**Computed density and volume per atom across crystals of space group P6/mmm**

For 9 crystals of space group P6/mmm, we calculated the density and volume per atom with PBE as implemented in VASP 6.6.1.

```
crystal   density (g/cm³)  volume per atom (Å³)
Os2Ge                16.1                 15.61
W4S                  10.5                 24.38
InSb2As3              5.6                 28.96
HfGa2As2              5.5                 28.26
TiCuF4                4.9                 10.50
YSi2                  4.2                 19.21
Ge2F3                 3.4                 19.64
Al3N                  2.2                 17.83
Al4Cl                 2.1                 22.58
```

We find no clear link between the volume per atom and the density in this set. Density follows directly from two quantities, the mean atomic mass and the volume per atom. Their ratio, with mass in u and volume in Å³, is multiplied by 1.6605 to give g/cm³. The largest volume per atom in the table belongs to InSb2As3, at 28.96 Å³, and the smallest volume per atom to TiCuF4, at 10.50 Å³.